# Table of Fermi velocities for crystals that contain gold

Below are the Fermi velocities of 10 crystals that contain gold. These were computed, not measured. We used rev-vdW-DF2 as run in VASP. The mean atomic mass came from the formula alone, not from the calculations.

```
crystal          mean Fermi velocity (×10⁵ m/s)  mean atomic mass (u)
GaAuO2 (R3m)                              1.291                  74.7
AuBNCl (P3m1)                             1.783                  64.3
AuBIN (P3m1)                              2.299                  87.2
YAuO2 (P4mm)                              2.322                  79.5
InAuIN (R3m)                              2.622                 113.2
TlAuO2 (P4mm)                             3.614                 108.3
NbAu2 (P6/mmm)                            5.694                 162.3
InAu2Pd (Pmmm)                            6.356                 153.8
CuAu2Sn (P-6m2)                           9.248                 144.0
InAuSi (I4mm)                             9.463                 113.3
```

A higher mean atomic mass generally went with a higher Fermi velocity. This was a tendency, not a strict rule. An exception appeared with NbAu2. Its mean atomic mass of 162.3 u exceeded the 113.3 u of InAuSi. Its Fermi velocity of 5.694 ×10⁵ m/s was nonetheless lower than that of InAuSi, which was 9.463 ×10⁵ m/s. InAuSi had the highest Fermi velocity in the table, 9.463 ×10⁵ m/s. GaAuO2 had the lowest, 1.291 ×10⁵ m/s.